Below are calculated volume per atom and density for 7 crystals of space group Cmmm. The calculations used EAM and ran in LAMMPS 22 Jul 2025. No calculation went into the mean atomic mass. The formula determines it.

```
crystal  mean atomic mass (u)  volume per atom (Å³)  density (g/cm³)
ZrTaMo                    123                 18.33            11.11
TaMo3                     117                 16.11            12.08
Fe2CoCu                    59                 11.69             8.32
FeNi3                      58                 11.06             8.71
FeMo                       76                 13.74             9.18
FePd3                      94                 14.01            11.12
FePt3                     160                 13.86            19.20
```

The mean atomic mass and the volume per atom tend to rise together. Where the mean atomic mass is higher, the volume per atom is usually larger too. The tendency does not hold for FePt3 and TaMo3. With 160 u against 117 u, FePt3 has the higher mean atomic mass, but with 13.86 Å³ against 16.11 Å³, its volume per atom is smaller. The volume per atom moves up and down in the series FeNi3 11.06 Å³, FePd3 14.01 Å³, FePt3 13.86 Å³, even though each step only replaces one element with the next one down the same group.